The table below lists 9 crystals that contain yttrium with their mean nearest-neighbour distance and longitudinal speed of sound, all calculated with rev-vdW-DF2 in CP2K 2026.2.

```
crystal      structure  mean nearest-neighbour distance (Å)  longitudinal speed of sound (km/s)
YAl2       cubic Laves                               2.9402                               6.397
YSc2N3            Immm                               2.2689                               8.790
YPd3        Cu3Au type                               2.9022                               4.692
YZn          CsCl type                               3.0824                               4.369
YB2             P6/mmm                               2.1694                               8.520
YCd3             Fm-3m                               3.0974                               3.399
YAl2InN4         P-42m                               2.0095                               6.780
YAlN2             R-3m                               2.2184                               7.660
YAuSn     half-Heusler                               2.9115                               3.974
```

The extremes of the mean nearest-neighbour distance are YCd3 at 3.0974 Å and YAl2InN4 at 2.0095 Å. There is a tendency for the longitudinal speed of sound to be lower where the mean nearest-neighbour distance is larger. An exception to this is YSc2N3 compared with YAl2InN4. Its mean nearest-neighbour distance is larger (2.2689 Å against 2.0095 Å), and still its longitudinal speed of sound (8.790 km/s) is higher than that of YAl2InN4 (6.780 km/s).